Results for crystals of space group P6_3mc that contain sulfur: band gaps

Calculations with LDA (VWN) in FLEUR gave the band gaps of 6 crystals of space group P6_3mc that contain sulfur. These values are collected in the table. Before these calculations, the structures had been relaxed with PBE+D3(BJ). The mean atomic mass comes from the formula alone. No calculation is needed for it.

<table>
<tr><th>crystal</th><th>mean atomic mass (u)</th><th>band gap (eV)</th></tr>
<tr><td>ReTeS</td><td>115.3</td><td>0.000</td></tr>
<tr><td>NbS2</td><td>52.3</td><td>0.000</td></tr>
<tr><td>In2SeS</td><td>85.2</td><td>0.359</td></tr>
<tr><td>MoSeS</td><td>69.0</td><td>0.612</td></tr>
<tr><td>WSeS</td><td>98.3</td><td>0.746</td></tr>
<tr><td>SnS2</td><td>60.9</td><td>0.873</td></tr>
</table>

The table shows no clear relation between the band gap and the mean atomic mass.